### Crystals of space group P4/nmm that contain oxygen: computed lattice parameter a and band gap

Below you find the lattice parameter a and band gap for 6 crystals of space group P4/nmm that contain oxygen. The numbers are calculated values. We used r2SCAN+D3(BJ) in the unnamed code.

| crystal | a (Å) | band gap (eV) |
|---|---|---|
| CaGaO | 3.35 | 0.0 |
| ZnHgSn2O4 | 3.81 | 0.0 |
| ZnCuSn2O4 | 3.81 | 0.0 |
| MgZnSn2O4 | 3.85 | 1.6 |
| ZnCdSn2O4 | 3.91 | 1.1 |
| Bi2S2O | 3.94 | 1.1 |

Crystals with a larger lattice parameter a tend to have a larger band gap as well. Take Bi2S2O and MgZnSn2O4. The lattice parameter a of Bi2S2O is larger, 3.94 Å against 3.85 Å. But its band gap is smaller, 1.1 eV against 1.6 eV.